For 14 silver-doped crystals I calculated the change in volume per atom and distance to the site's neighbours with PBE, using VASP. The results are in the table below.

<table>
<tr><th>crystal</th><th>crystal structure</th><th>defect</th><th>change in volume (%)</th><th>mean distance to neighbours (Å)</th></tr>
<tr><td>NaMo3S3</td><td>P6_3/m</td><td>Ag-doped, cell of 28 atoms</td><td>-2.2</td><td>3.29</td></tr>
<tr><td>ScNi2</td><td>cubic Laves</td><td>Ag-doped, cell of 24 atoms</td><td>2.6</td><td>2.55</td></tr>
<tr><td>ZnS</td><td>P6_3mc</td><td>Ag-doped, cell of 32 atoms</td><td>0.9</td><td>2.48</td></tr>
<tr><td>Rb2Mg2BiSb</td><td>P4mm</td><td>Ag-doped, cell of 24 atoms</td><td>-0.7</td><td>3.02</td></tr>
<tr><td>Au</td><td>hcp</td><td>Ag-doped, cell of 36 atoms</td><td>0.0</td><td>2.93</td></tr>
<tr><td>In</td><td>bcc</td><td>Ag-doped, cell of 32 atoms</td><td>-1.4</td><td>3.11</td></tr>
<tr><td>MgZn2</td><td>cubic Laves</td><td>Ag-doped, cell of 24 atoms</td><td>0.8</td><td>2.67</td></tr>
<tr><td>Mg3Zn2CdO6</td><td>P3m1</td><td>Ag-doped, cell of 36 atoms</td><td>1.6</td><td>2.25</td></tr>
<tr><td>Si3GeO8</td><td>Cmmm</td><td>Ag-doped, cell of 24 atoms</td><td>6.9</td><td>2.01</td></tr>
<tr><td>Al2NiRu</td><td>P4/mmm</td><td>Ag-doped, cell of 32 atoms</td><td>0.8</td><td>2.78</td></tr>
<tr><td>SrAuSi3</td><td>I4mm</td><td>Ag-doped, cell of 25 atoms</td><td>0.3</td><td>2.58</td></tr>
<tr><td>HfPtSi</td><td>Pnma</td><td>Ag-doped, cell of 24 atoms</td><td>0.7</td><td>2.56</td></tr>
<tr><td>YNi2</td><td>cubic Laves</td><td>Ag-doped, cell of 24 atoms</td><td>2.5</td><td>2.64</td></tr>
<tr><td>Co3RhSi4</td><td>R3</td><td>Ag-doped, +1.6% biaxial strain in the (0001) plane, cell of 32 atoms</td><td>0.9</td><td>2.66</td></tr>
</table>

Where the distance to the site's neighbours is larger, the change in volume per atom is usually smaller. Ag-doped Co3RhSi4 does not fit the trend. Compared with Ag-doped HfPtSi, its distance to the site's neighbours is larger (2.66 Å against 2.56 Å), while its change in volume per atom is larger (0.9 % against 0.7 %).

The largest distance to the site's neighbours in the table belongs to Ag-doped NaMo3S3 (3.29 Å), the smallest to Ag-doped Si3GeO8 (2.01 Å). The 4 crystals that contain silicon have a mean distance to the site's neighbours of 2.45 Å. The others average 2.77 Å.